### Calculated distance to the site's neighbours, maximum atomic spin moment, gap between filled and empty levels and change in volume per atom for boron-doped crystals

Computed values of the distance to the site's neighbours, maximum atomic spin moment, gap between filled and empty levels and change in volume per atom are given for 11 boron-doped crystals. We used PBEsol within the unnamed code.

| crystal | crystal structure | defect | mean distance to neighbours (Å) | max. spin moment of an atom (μB) | gap between filled and empty levels (eV) | change in volume (%) |
|---|---|---|---|---|---|---|
| Mg2SiO4 | Cmc2_1 | B-doped, cell of 42 atoms | 2.0479 | 0.513 | 0.7 | 2.017 |
| In2Si2O7 | C2/m | B-doped, cell of 44 atoms | 1.4830 | 0.403 | 0.1 | −1.428 |
| GeO2 | Pbcn | B-doped, cell of 24 atoms | 1.8713 | 0.313 | 0.1 | −0.861 |
| AlWO4 | C2/m | B-doped, cell of 36 atoms | 2.0473 | 0.206 | 0.2 | 2.031 |
| Si3GeO8 | C2 | B-doped, cell of 48 atoms | 1.4631 | 0.200 | 0.1 | −3.187 |
| CaC2 | C2/m | B-doped, cell of 24 atoms | 1.3709 | 0.167 | 0.5 | 0.987 |
| SiO2 | P6_322 | B-doped, cell of 36 atoms | 1.4516 | 0.159 | 0.0 | −3.781 |
| GeS2 | Fdd2 | B-doped, cell of 36 atoms | 1.9187 | 0.155 | 0.1 | −1.169 |
| Si2CO6 | C2 | B-doped, cell of 54 atoms | 1.4518 | 0.143 | 0.0 | 1.228 |
| ZrSiO4 | I4_1/a | B-doped, cell of 60 atoms | 1.5138 | 0.112 | 0.0 | −0.927 |
| CO2 | P3_121 | B-doped, cell of 54 atoms | 1.4563 | 0.067 | 0.0 | 1.187 |

- Crystals with a larger gap between filled and empty levels tend to have a larger maximum atomic spin moment. The trend is not strict.
- B-doped CaC2 and B-doped In2Si2O7 form an exception. B-doped CaC2 leads in gap between filled and empty levels, with 0.5 eV against 0.1 eV. Its maximum atomic spin moment is smaller nonetheless, with 0.167 μB against 0.403 μB.
- The 3 crystals that contain carbon have a mean maximum atomic spin moment of 0.126 μB. The remaining crystals average 0.258 μB.
- The maximum atomic spin moment reaches its maximum of 0.513 μB for B-doped Mg2SiO4. Its minimum, 0.067 μB, belongs to B-doped CO2.